For 9 crystals of four elements, volume per atom and net spin moment per atom were computed at the HISS level using the unnamed code and are summarized in the table.

| crystal | volume per atom (Å³) | net moment per atom (μB) |
|---|---|---|
| MnCd2Re5Ge4 (Cmmm) | 17.80 | 0.282 |
| GdYSc2O6 (Pmn2_1) | 12.27 | 0.700 |
| KMnAgCl6 (P312) | 28.75 | 0.333 |
| Gd4BiSbO4 (P4/mmm) | 20.58 | 2.800 |
| Gd4BiSbC4 (P4/mmm) | 20.59 | 2.802 |
| Ba2SrRuO6 (R-3) | 15.25 | 0.200 |
| Mg4ZnNi3O8 (P-6m2) | 10.93 | 0.375 |
| BaSrCo4O6 (C2/m) | 13.85 | 0.333 |
| KLiMnCl6 (P312) | 26.50 | 0.333 |

The net spin moment per atom ranges from 0.200 μB for Ba2SrRuO6 to 2.802 μB for Gd4BiSbC4. The data give no consistent trend linking net spin moment per atom to volume per atom. The net spin moment per atom averages 2.101 μB over the 3 entries that contain gadolinium and 0.309 μB over all other entries.